**Worked example: density of states near the Fermi level and formation energy of crystals of space group R-3m that contain mercury**

This table gives calculated values of density of states near the Fermi level and formation energy for 7 crystals of space group R-3m that contain mercury. The calculations were done with PBE in CP2K 2026.2. Unlike the other columns, the mean atomic mass is simply worked out from the formula of each crystal.

| crystal | mean atomic mass (u) | DOS within 0.2 eV of the Fermi level (states/eV per atom) | formation energy (eV/atom) |
|---|---|---|---|
| ZnHgSe2 | 106.0 | 0.433 | -0.208 |
| HgAsSe2 | 108.4 | 0.483 | -0.047 |
| Ca2Hg3Si | 118.3 | 0.500 | -0.219 |
| HgSnSe2 | 119.3 | 0.372 | -0.245 |
| AuHg2PtGe2 | 156.4 | 0.429 | -0.039 |
| HgPbTe2 | 165.7 | 0.343 | -0.189 |
| AgAuHg6 | 188.5 | 0.320 | 0.089 |

In most cases, a crystal whose density of states near the Fermi level is higher has a lower mean atomic mass. Compare Ca2Hg3Si with ZnHgSe2. Although Ca2Hg3Si has the higher density of states near the Fermi level of the two (0.500 states/eV per atom and 0.433 states/eV per atom), its mean atomic mass of 118.3 u is higher than the 106.0 u of ZnHgSe2.